## Data set: minimum direct gaps of crystals that contain tin

For 12 crystals that contain tin, we report the minimum direct gaps as obtained from calculations with HSE06, run in the unnamed code. The geometries come from an earlier relaxation with r2SCAN+rVV10 and were kept as they were for the present calculations. The mean atomic mass is included for reference and comes from the formula, not from the calculations.

```
crystal  structure  minimum direct gap (eV)  mean atomic mass (u)
HfSnS4        P2/m                     1.63                  70.9
ZnSnSe2      P-6m2                     1.06                  85.5
SnHCl2      P2_1/c                     4.36                  47.7
SnS           Cmcm                     1.11                  75.4
SnTe          Pnma                     0.99                 123.2
PtSnS4        C2/m                     2.23                  73.7
SnPS3           Pc                     2.77                  49.2
SnS2          R-3m                     2.63                  60.9
SnSe          Pnma                     1.33                  98.8
AlSnTe3      P-31m                     1.33                 105.7
PtSnS4        P2/m                     2.19                  73.7
ZrSnS4        P2/m                     1.47                  56.4
```

A higher mean atomic mass mostly goes together with a smaller minimum direct gap in this set, with some exceptions. An example that runs the other way is PtSnS4 (C2/m), whose mean atomic mass of 73.7 u is higher than the 56.4 u of ZrSnS4, while its minimum direct gap, 2.23 eV, is larger than the 1.47 eV found for ZrSnS4.